Crystals that contain silicon: volume per atom, maximum zone-centre phonon frequency without LO shift and density

Below are 14 crystals that contain silicon. For each one the volume per atom, maximum zone-centre phonon frequency without LO shift and density were calculated with CHGNet 0.3.0, using the chgnet package.

| crystal | volume per atom (Å³) | max. phonon at Γ, no LO shift (cm⁻¹) | density (g/cm³) |
|---|---|---|---|
| Si7Sn (Amm2) | 22.22 | 372.77 | 2.95 |
| Si7Sn (I-42m) | 22.20 | 382.79 | 2.95 |
| MgSiN2 (I-42d) | 10.82 | 747.06 | 3.09 |
| SiGe (P-6m2) | 22.03 | 352.79 | 3.80 |
| TiSi (rock salt) | 16.09 | 455.09 | 3.92 |
| SiO2 (rutile) | 8.04 | 875.35 | 4.14 |
| TiSiO4 (Cmmm) | 9.28 | 853.09 | 4.17 |
| Si3Ge4Sn (Amm2) | 23.84 | 270.94 | 4.30 |
| WSiO5 (I4mm) | 15.07 | 1198.44 | 4.60 |
| SnSiO4 (Cmmm) | 10.15 | 793.71 | 5.75 |
| ZnCdSiO4 (Pmc2_1) | 10.31 | 715.28 | 6.21 |
| Gd2MoSiO8 (I-4) | 12.41 | 843.09 | 6.32 |
| FeSi (P2_13) | 10.94 | 216.36 | 6.37 |
| TaSi (rock salt) | 16.32 | 386.18 | 10.64 |

The volume per atom and the maximum zone-centre phonon frequency without LO shift mostly move in opposite ways. A crystal with a larger volume per atom usually has a lower maximum zone-centre phonon frequency without LO shift. Not every pair follows the trend. Take Si7Sn (I-42m) and FeSi, with a volume per atom of 22.20 Å³ and 10.94 Å³. The maximum zone-centre phonon frequency without LO shift values are 382.79 cm⁻¹ and 216.36 cm⁻¹. So the maximum zone-centre phonon frequency without LO shift of Si7Sn (I-42m) is higher, against the trend. MgSiN2 and FeSi are almost alike in volume per atom, with 10.82 Å³ and 10.94 Å³. In maximum zone-centre phonon frequency without LO shift they are clearly apart, with 747.06 cm⁻¹ and 216.36 cm⁻¹.